# Calculated volume per atom, maximum zone-centre phonon frequency without LO shift and birefringence of crystals that contain magnesium

For 6 crystals that contain magnesium, the table gives the volume per atom, maximum zone-centre phonon frequency without LO shift and birefringence as we calculate them with r2SCAN, using the unnamed plane-wave code.

| crystal | volume per atom (Å³) | max. phonon at Γ, no LO shift (cm⁻¹) | birefringence, extraordinary less ordinary index |
|---|---|---|---|
| MgGeO3 (R-3) | 9.70 | 713.8 | -0.08 |
| Mg2TaAlO6 (Fm-3m) | 10.83 | 978.9 | 0.00 |
| MgBe2P2 (P-3m1) | 14.27 | 529.5 | 0.02 |
| MgS (rock salt) | 17.61 | 237.1 | 0.00 |
| KMg2InS4 (I-42m) | 25.19 | 333.0 | -0.03 |
| MgTe (wurtzite) | 33.81 | 266.7 | 0.02 |

As a tendency, the table pairs a higher maximum zone-centre phonon frequency without LO shift with a smaller volume per atom. Mg2TaAlO6 and MgGeO3 go against this tendency: Mg2TaAlO6 has the higher maximum zone-centre phonon frequency without LO shift (978.9 cm⁻¹ against 713.8 cm⁻¹), yet its volume per atom is larger, 10.83 Å³ against 9.70 Å³. MgGeO3 gives the smallest volume per atom we find in this table, 9.70 Å³, while MgTe gives the largest volume per atom, 33.81 Å³.